## Calculated band gap, minimum optical phonon frequency and effective hole mass for crystals that contain magnesium

The table lists band gap, minimum optical phonon frequency and effective hole mass for 19 crystals that contain magnesium, calculated with r2SCAN in VASP 6.6.1.

```
crystal	band gap (eV)	min. optical phonon at Γ (cm⁻¹)	hole mass (mₑ)
Mg2Si (antifluorite)	0.44	266.5	0.3
MgSiO3 (R32)	6.10	235.8	2.8
Mg2Ge (antifluorite)	0.43	221.9	0.2
MgO (wurtzite)	4.23	197.5	1.1
MgTiGaIr (F-43m)	1.26	154.3	0.7
Mg3P2 (P-3m1)	1.63	149.3	0.4
MgHgO2 (R-3m)	2.27	129.5	1.3
MgZrInIr (F-43m)	0.88	128.4	0.5
CaMg2As2 (P-3m1)	1.67	114.8	0.3
LuMgNO (P4/mmm)	1.32	111.0	0.3
Mg2SeS (P4/mmm)	2.82	106.3	0.5
Mg2CdN2 (P-3m1)	0.91	102.6	1.3
MgS (P6_3mc)	4.16	66.1	0.8
MgSe (wurtzite)	3.34	60.4	0.6
KMgScN2 (P-4m2)	1.88	55.9	1.7
CsMgSb (P4/nmm)	1.16	52.0	0.5
MgHgS2 (P-4m2)	1.51	51.9	0.4
CsMg4P3 (P4/mmm)	1.75	44.6	1.2
MgCd3Se2S2 (R3m)	1.36	28.8	0.4
```

Within this set, there is no evident tendency linking minimum optical phonon frequency with effective hole mass. Among these crystals, Mg2Si has the highest minimum optical phonon frequency, 266.5 cm⁻¹, and MgCd3Se2S2 has the lowest, 28.8 cm⁻¹.